**Films that contain oxygen: surface energy and mean nearest-neighbour distance**

The table below gives calculated surface energy and mean nearest-neighbour distance for 13 films that contain oxygen, obtained with PET-OMat-S as implemented in UPET.

```json
[
  {"crystal": "TiVO4(100)", "crystal structure": "Cmmm", "film": "13.0 Å", "surface energy (J/m²)": 0.3, "mean nearest-neighbour distance (Å)": 1.87},
  {"crystal": "Li4WO4(101)", "crystal structure": "I4/m", "film": "11.7 Å", "surface energy (J/m²)": 0.4, "mean nearest-neighbour distance (Å)": 1.91},
  {"crystal": "CeBiS2O(100)", "crystal structure": "P4/nmm", "film": "8.0 Å", "surface energy (J/m²)": 0.4, "mean nearest-neighbour distance (Å)": 2.47},
  {"crystal": "Ga2O3(100)", "crystal structure": "C2/m", "film": "17.9 Å", "surface energy (J/m²)": 0.4, "mean nearest-neighbour distance (Å)": 1.89},
  {"crystal": "Sr2FeO4(001)", "crystal structure": "I4/mmm", "film": "12.4 Å", "surface energy (J/m²)": 0.5, "mean nearest-neighbour distance (Å)": 2.12},
  {"crystal": "CuO(101)", "crystal structure": "P4_2/mmc", "film": "10.2 Å", "surface energy (J/m²)": 0.7, "mean nearest-neighbour distance (Å)": 1.89},
  {"crystal": "HfVO4(010)", "crystal structure": "Cmmm", "film": "13.3 Å", "surface energy (J/m²)": 0.8, "mean nearest-neighbour distance (Å)": 1.95},
  {"crystal": "SiGeO4(100)", "crystal structure": "P-42_1m", "film": "8.7 Å", "surface energy (J/m²)": 0.9, "mean nearest-neighbour distance (Å)": 1.78},
  {"crystal": "BaSrTiSnO6(100)", "crystal structure": "I-4", "film": "11.3 Å", "surface energy (J/m²)": 0.9, "mean nearest-neighbour distance (Å)": 2.08},
  {"crystal": "ZrTiO4(001)", "crystal structure": "P2/c", "film": "10.3 Å", "surface energy (J/m²)": 1.0, "mean nearest-neighbour distance (Å)": 1.94},
  {"crystal": "NaCoO2(11-20)", "crystal structure": "P6_3/mmc", "film": "4.4 Å", "surface energy (J/m²)": 1.0, "mean nearest-neighbour distance (Å)": 1.94},
  {"crystal": "SnO2(100)", "crystal structure": "rutile", "film": "4.8 Å", "surface energy (J/m²)": 1.1, "mean nearest-neighbour distance (Å)": 2.04},
  {"crystal": "MgCoO2(100)", "crystal structure": "Pmn2_1", "film": "9.8 Å", "surface energy (J/m²)": 1.1, "mean nearest-neighbour distance (Å)": 1.94}
]
```

TiVO4(100) (1.87 Å) and CuO(101) (1.89 Å) are almost matched in mean nearest-neighbour distance, yet their surface energy differs noticeably, at 0.3 J/m² and 0.7 J/m² respectively. No consistent link between mean nearest-neighbour distance and surface energy is apparent in these data.